**Densities of states near the Fermi level of crystals of two elements**

We calculated the densities of states near the Fermi level of 13 crystals of two elements with revPBE, using FLEUR. The results are summarized in the table. Structural relaxation was done beforehand, with PBE. The mean atomic mass is not a result of the calculations. It follows directly from the formula.

| crystal | structure | mean atomic mass (u) | DOS within 0.2 eV of the Fermi level (states/eV per atom) |
|---|---|---|---|
| BeNi | CsCl type | 34 | 0.5 |
| NiSi2 | fluorite | 38 | 0.3 |
| ScNi2 | cubic Laves | 54 | 0.8 |
| NbP | zinc blende | 62 | 1.1 |
| NiCu7 | Cmmm | 63 | 0.4 |
| ZrV2 | cubic Laves | 64 | 2.1 |
| NiRu | P3m1 | 80 | 1.4 |
| Ge3Sn | P-4m2 | 84 | 0.1 |
| Ge7Pb | P3m1 | 89 | 0.1 |
| CaHg | CsCl type | 120 | 0.7 |
| ZrIr3 | Cu3Au type | 167 | 0.7 |
| LuHg | CsCl type | 188 | 0.7 |
| TaIr3 | Cu3Au type | 189 | 0.4 |

Across these entries, the mean atomic mass and the density of states near the Fermi level vary without an evident pattern between them.